## Calculated longitudinal speed of sound, Debye temperature and mean nearest-neighbour distance for crystals that contain aluminium

Each row of the table is one of 7 crystals that contain aluminium, and the columns give the longitudinal speed of sound, Debye temperature and mean nearest-neighbour distance. These numbers were not measured but calculated, with GFN1-xTB in tblite.

| crystal | structure | longitudinal speed of sound (km/s) | elastic Debye temperature (K) | mean nearest-neighbour distance (Å) |
|---|---|---|---|---|
| Al3AsP2 | Cc | 6.437 | 423.48 | 2.3888 |
| Al3AsP2 | Cm | 6.395 | 418.94 | 2.3899 |
| Al2GaBAs4 | P-42m | 5.240 | 341.33 | 2.2565 |
| Al2Ga4As5P | P1 | 4.787 | 309.76 | 2.4208 |
| AlGa3In6P10 | C2 | 5.170 | 309.37 | 2.4922 |
| Al4SbAsP2 | R3m | 5.173 | 264.85 | 2.3926 |
| AlGa4SbAs4 | R3m | 4.288 | 258.84 | 2.4868 |

The crystal with the largest mean nearest-neighbour distance is AlGa3In6P10 (2.4922 Å), and the one with the smallest mean nearest-neighbour distance is Al2GaBAs4 (2.2565 Å). In this table, a larger mean nearest-neighbour distance mostly comes with a lower longitudinal speed of sound. We should read this as a tendency, since not every pair of crystals follows it. Al3AsP2 (Cc) does not follow this pattern. Its mean nearest-neighbour distance of 2.3888 Å is larger than the 2.2565 Å of Al2GaBAs4, yet its longitudinal speed of sound, 6.437 km/s, is higher than that of Al2GaBAs4 (5.240 km/s).